This table gives calculated net spin moment per atom and energy above the bulk of 12 single layers. The calculations were done with rVV10 in the unnamed plane-wave code.

| crystal | net moment per atom (μB) | energy above the bulk (J/m²) |
|---|---|---|
| Nb3ReSe8 | 0.0 | 0.47 |
| VPtSnS6 | 0.1 | 0.41 |
| TiGaCl6 | 0.1 | 0.24 |
| VMoO5 | 0.1 | 0.64 |
| CoC2S2N2 | 0.1 | 0.30 |
| MnSb2F12 | 0.3 | 0.26 |
| MnCrAl2Cl4O4 | 0.6 | 0.29 |
| Cr3InCl4O4 | 0.8 | 0.29 |
| CrCl3 | 0.8 | 0.26 |
| CrTe2 | 0.8 | 0.57 |
| MnZnCl4 | 0.8 | 0.25 |
| MnPS3 | 1.0 | 0.33 |

- No consistent trend connects the energies above the bulk to the net spin moments per atom in this set.
- The highest energy above the bulk belongs to VMoO5 with 0.64 J/m², the lowest energy above the bulk to TiGaCl6 with 0.24 J/m².
- Splitting the table by whether the crystals contain chlorine gives a mean energy above the bulk of 0.27 J/m² for those 5 and 0.43 J/m² for the others.